The minimum direct gaps of 7 crystals that contain indium were calculated with WC in Elk, and the results are collected in the following table. The crystal structures used here had previously been relaxed with PBE. The mean atomic mass is included for reference. It is derived from the formula rather than from the calculations.

\begin{tabular}{lrr}
\hline
crystal & minimum direct gap (eV) & mean atomic mass (u) \\
\hline
InP (R-3m) & 0.379 & 72.90 \\
AlInAs2 (P-4m2) & 0.379 & 72.91 \\
YIn2N3 (Immm) & 0.462 & 60.09 \\
LiInTe2 (P-4m2) & 0.720 & 94.24 \\
ScInN2 (P3m1) & 1.305 & 46.95 \\
YScInN3 (P3m1) & 1.994 & 48.45 \\
ScInN2 (R-3m) & 2.258 & 46.95 \\
\hline
\end{tabular}

For the crystals that contain scandium, 3 in number, the minimum direct gap averages 1.852 eV. The others average 0.485 eV. Mean atomic mass and minimum direct gap are negatively correlated in this set: crystals whose mean atomic mass is higher mostly have a smaller minimum direct gap. The trend does not hold for LiInTe2 and InP. Although the mean atomic mass of LiInTe2, 94.24 u, is higher than that of InP, 72.90 u, the minimum direct gap of LiInTe2 (0.720 eV) is larger than that of InP (0.379 eV).